The table below lists the surface energy and mean nearest-neighbour distance of 10 films that contain selenium, all calculated with PET-OMAD-S in UPET.

```
crystal          crystal structure    film  surface energy (J/m²)  mean nearest-neighbour distance (Å)
Ge3TeSeS(11-20)               P3m1   9.9 Å                   0.41                                2.526
Cd3TeSe2(110)               Cmc2_1  13.0 Å                   0.26                                2.625
GaCuTeSe(010)                   Cc  12.3 Å                   0.35                                2.417
Zn2SeS(010)                     Cm   3.9 Å                   0.36                                2.277
Hg3Te2Se(100)                I-4m2   4.5 Å                   0.14                                2.668
ZnHgTeSe(11-20)                R3m   8.8 Å                   0.12                                2.531
LiGaSe2(11-20)                 R3m  10.1 Å                   0.26                                2.357
MgCdSe2(10-10)              P6_3mc   3.7 Å                   0.34                                2.509
CuBiSeO(100)                P4/nmm   4.0 Å                   0.46                                2.220
Cd5SeS4(11-20)                 R3m   6.2 Å                   0.43                                2.482
```

- The highest surface energy we found belongs to CuBiSeO(100), at 0.46 J/m². The lowest belongs to ZnHgTeSe(11-20), at 0.12 J/m².
- Crystals with a higher surface energy mostly have a smaller mean nearest-neighbour distance.
- Ge3TeSeS(11-20) and LiGaSe2(11-20) depart from this pattern. The surface energy is higher for Ge3TeSeS(11-20) (0.41 J/m²) than for LiGaSe2(11-20) (0.26 J/m²), yet the mean nearest-neighbour distance of Ge3TeSeS(11-20), at 2.526 Å, is larger than the 2.357 Å found for LiGaSe2(11-20).